**A computational survey of band gap and effective hole mass in crystals of two elements**

Using GPAW at the PBEsol+D3(BJ) level, I obtained the band gap and effective hole mass for 12 crystals of two elements, as tabulated below. The geometries come from an earlier relaxation with r2SCAN+D3(BJ), not from the method used for the properties. The mean atomic mass in the table is not a result of the calculations but follows directly from each formula.

| crystal | structure | band gap (eV) | hole mass (mₑ) | mean atomic mass (u) |
|---|---|---|---|---|
| InSe | P-6m2 | 0.299 | 0.1 | 97 |
| Bi2Se3 | R-3m | 0.304 | 0.2 | 131 |
| SnSe2 | CdI2 type | 0.560 | 0.9 | 92 |
| TeBr2 | rutile | 0.668 | 0.9 | 96 |
| GaSe | P6_3mc | 0.870 | 0.2 | 74 |
| AlSe | C2/m | 1.128 | 0.4 | 53 |
| SnS2 | CdI2 type | 1.342 | 1.1 | 61 |
| SiSe2 | Ibam | 1.646 | 1.3 | 62 |
| AsI3 | R-3 | 2.086 | 1.2 | 114 |
| CdI2 | P6_3mc | 2.149 | 0.7 | 122 |
| PbI2 | P6_3mc | 2.175 | 0.9 | 154 |
| SiBr4 | P2_1/c | 4.120 | 2.6 | 70 |

The band gap ranges from 0.299 eV for InSe to 4.120 eV for SiBr4. A larger band gap mostly goes along with a larger effective hole mass in this set. An exception is found for AlSe and SnSe2: the band gap of AlSe is larger (1.128 eV against 0.560 eV), yet its effective hole mass is smaller (0.4 mₑ against 0.9 mₑ). I note that PBEsol+D3(BJ) typically underestimates band gaps relative to measurement.